**Cobalt-doped crystals: density of states near the Fermi level, maximum atomic spin moment and substitution energy**

The following table gives the density of states near the Fermi level, maximum atomic spin moment and substitution energy for 7 cobalt-doped crystals. The values are results of PBEsol calculations run in Quantum ESPRESSO.

| crystal | crystal structure | defect | DOS within 0.4 eV of the Fermi level (states/eV per atom) | max. spin moment of an atom (μB) | substitution energy (eV) |
|---|---|---|---|---|---|
| TiCrN2 | P4/mmm | Co-doped, cell of 32 atoms | 0.5 | 2.120 | 1.4 |
| LiPd2Ge | Heusler | Co-doped, cell of 32 atoms | 0.5 | 1.085 | 1.0 |
| CuAu3 | P4/mmm | Co-doped, cell of 32 atoms | 0.4 | 1.704 | 0.9 |
| LiRh2As | Heusler | Co-doped, cell of 32 atoms | 0.5 | 0.756 | 0.8 |
| NiCu | P4/mmm | Co-doped, cell of 32 atoms | 1.4 | 1.786 | 0.4 |
| Ni | fcc | Co-doped, cell of 27 atoms | 1.4 | 1.882 | −0.1 |
| Fe2Ni | CdI2 type | Co-doped, cell of 27 atoms | 1.2 | 2.527 | −0.2 |

Crystals with a higher substitution energy tend to have a lower density of states near the Fermi level, although the relation is not strict. Against this tendency, Co-doped TiCrN2 has a higher substitution energy than Co-doped CuAu3 (1.4 eV and 0.9 eV) but a higher density of states near the Fermi level (0.5 states/eV per atom and 0.4 states/eV per atom). Taken as a group, the 3 crystals that contain nickel have a mean substitution energy of 0.0 eV, against 1.0 eV for the rest of the table. Defect energies here refer to neutral defects, with the pure elements as the source and sink of exchanged atoms.